## Crystals of space group P-3m1 that contain fluorine: formation energy and band gap

The data set covers 9 crystals of space group P-3m1 that contain fluorine. For each crystal it gives formation energy and band gap, calculated with PBEsol using Quantum ESPRESSO. PBEsol tends to give band gaps below the measured values.

| crystal | formation energy (eV/atom) | band gap (eV) |
|---|---|---|
| Cu2AgF3 | -0.84 | 0.00 |
| In2AgF3 | -1.29 | 0.34 |
| Li2AgHF2 | -1.41 | 0.00 |
| Li2CuAgF4 | -1.88 | 0.00 |
| ZnCd2F6 | -2.16 | 2.78 |
| K2PtF6 | -2.16 | 2.53 |
| Cs2PtF6 | -2.19 | 2.64 |
| K2SnF6 | -2.75 | 5.30 |
| Cs2HfF6 | -3.49 | 7.44 |

A higher formation energy tends to go with a smaller band gap. Compare In2AgF3 with Li2CuAgF4. The formation energy of In2AgF3, -1.29 eV/atom, is higher than the -1.88 eV/atom of Li2CuAgF4. The band gap of In2AgF3, 0.34 eV, is larger than the 0.00 eV of Li2CuAgF4. This goes against the tendency. The formation energy ranges from -3.49 eV/atom for Cs2HfF6 to -0.84 eV/atom for Cu2AgF3. For the 4 crystals that contain silver, the formation energy averages -1.35 eV/atom. For all others it averages -2.55 eV/atom.